Results for crystals of space group R3 that contain nitrogen: formation energy, density and volume per atom

The values below are formation energy, density and volume per atom of 11 crystals of space group R3 that contain nitrogen, computed with SevenNet-l3i5 as implemented in SevenNet. Unlike the other columns, the mean atomic mass comes directly from the formula, not from the calculations.

| crystal | formation energy (eV/atom) | mean atomic mass (u) | density (g/cm³) | volume per atom (Å³) |
|---|---|---|---|---|
| Al5BN6 | −1.276 | 19.15 | 3.258 | 9.759 |
| Si3Ge3N8 | −0.518 | 29.59 | 4.612 | 10.652 |
| Al5GaN6 | −1.296 | 24.06 | 3.699 | 10.800 |
| ScAl5N6 | −1.463 | 21.99 | 3.262 | 11.195 |
| AlGa2N3 | −0.822 | 34.74 | 5.081 | 11.355 |
| Al5InN6 | −1.163 | 27.81 | 4.058 | 11.381 |
| Hf3Si3N8 | −1.201 | 52.27 | 7.420 | 11.697 |
| Ge3Sn3N8 | 0.190 | 49.01 | 5.963 | 13.647 |
| GaIn5N6 | −0.030 | 60.66 | 6.584 | 15.297 |
| Y2AlN3 | −1.370 | 41.14 | 4.427 | 15.429 |
| ScIn5N6 | −0.222 | 58.59 | 6.139 | 15.849 |

- Where the density is higher, the mean atomic mass is usually higher too.
- Against this tendency, Si3Ge3N8 combines a higher density than Y2AlN3 (4.612 g/cm³ against 4.427 g/cm³) with a mean atomic mass that is lower (29.59 u against 41.14 u).
- The atoms of Y2AlN3 take up more room than those of Si3Ge3N8, with 15.429 Å³ against 10.652 Å³ per atom. That is why it is less dense despite its heavier atoms, since density is mean atomic mass over volume per atom.
- Of all entries, Hf3Si3N8 has the highest density, 7.420 g/cm³, and Al5BN6 the lowest, 3.258 g/cm³.